We calculated the minimum direct gaps of 15 crystals that contain phosphorus. The method was PBE+D2, and the program was Quantum ESPRESSO. The atomic positions and cell shapes were taken from a prior PBEsol relaxation. The column for mean atomic mass needs no calculation. The formula of each crystal determines it.

| crystal | mean atomic mass (u) | minimum direct gap (eV) |
|---|---|---|
| AlP (wurtzite) | 28.98 | 2.395 |
| Al4GaP5 (Imm2) | 33.25 | 1.630 |
| Al3AsP2 (Imm2) | 36.30 | 1.581 |
| AlGa2PN2 (I-4m2) | 37.57 | 0.385 |
| Ga6PN5 (P31m) | 43.28 | 1.383 |
| Al2SbP (R3m) | 51.67 | 0.463 |
| RuP2 (Pnnm) | 54.34 | 0.987 |
| Ga4AsP3 (P-43m) | 55.84 | 1.276 |
| Ga3AsP2 (Imm2) | 57.67 | 1.366 |
| AlGa2As2P (I-4m2) | 57.87 | 1.335 |
| Ga4SbP3 (P-43m) | 61.70 | 0.430 |
| AlGaSbP (R3m) | 62.36 | 0.418 |
| AlGa2Sb2P (I-4m2) | 73.49 | 0.569 |
| AlInSbP (Pmm2) | 73.63 | 0.309 |
| In3AsP2 (Imm2) | 80.22 | 0.290 |

Of all crystals listed, AlP has the largest minimum direct gap (2.395 eV). In3AsP2 has the smallest minimum direct gap (0.290 eV). The minimum direct gap generally decreases with increasing mean atomic mass. This holds for most, though not necessarily all, of the crystals.

AlGa2As2P and AlGa2PN2 run against this trend. AlGa2As2P has the higher mean atomic mass (57.87 u against 37.57 u). Yet its minimum direct gap is larger, at 1.335 eV against 0.385 eV. Ga3AsP2 and Al2SbP likewise depart from the tendency. Of the two, Ga3AsP2 has the higher mean atomic mass (57.67 u against 51.67 u). Its minimum direct gap (1.366 eV) is still larger than that of Al2SbP (0.463 eV). The minimum direct gap drops steadily along Al3AsP2 1.581 eV, Ga3AsP2 1.366 eV, In3AsP2 0.290 eV. Only one element changes, moving down a single group.